**Computed maximum atomic spin moment and maximum gap near the Fermi level for a set of point defects in crystals that contain oxygen**

The table contains 12 point defects in crystals that contain oxygen. For each crystal it shows the maximum atomic spin moment and maximum gap near the Fermi level, calculated with PBE+U in SIESTA 5.4.2. The crystal structures were relaxed beforehand with a different method, PBE.

| crystal | crystal structure | defect | max. spin moment of an atom (μB) | max. gap near the Fermi level (eV) |
|---|---|---|---|---|
| NaTi2BiO6 | C2/m | F-doped, cell of 30 atoms | 0.567 | 2.517 |
| BaZrO3 | cubic perovskite | V-doped, cell of 40 atoms | 1.116 | 1.359 |
| SrTiO3 | cubic perovskite | Ti-on-Sr antisite, cell of 40 atoms | 1.855 | 1.128 |
| MgNiO2 | R-3m | Mg vacancy, cell of 27 atoms | 1.691 | 2.730 |
| K2TaNbO6 | Fm-3m | Ru-doped, cell of 40 atoms | 1.673 | 0.517 |
| NbVO5 | Cm | Hf-doped, cell of 28 atoms | 0.250 | 1.709 |
| V2Zn3O8 | Cmce | Ga-doped, cell of 26 atoms | 0.445 | 2.523 |
| VCr2AlO6 | R3 | Sn-doped, cell of 40 atoms | 3.062 | 1.689 |
| AlFeBi2O6 | R3 | Pb-doped, cell of 30 atoms | 4.127 | 1.655 |
| MgGa2O4 | spinel | Cu-doped, cell of 28 atoms | 0.552 | 1.882 |
| LiNbMnO4 | P4_322 | Li-on-Mn antisite, cell of 28 atoms | 4.625 | 1.922 |
| ScInCu2O4 | P2/m | O interstitial, cell of 33 atoms | 0.434 | 0.637 |

In this table, the maximum atomic spin moment and the maximum gap near the Fermi level show no clear relation. For the Mg vacancy in MgNiO2 and Ru-doped K2TaNbO6, the maximum atomic spin moment is 1.691 μB and 1.673 μB, respectively, which is nearly the same. The maximum gap near the Fermi level is 2.730 eV and 0.517 eV, which is clearly different. The Mg vacancy in MgNiO2 has the largest maximum gap near the Fermi level, 2.730 eV. Ru-doped K2TaNbO6 has the smallest, 0.517 eV.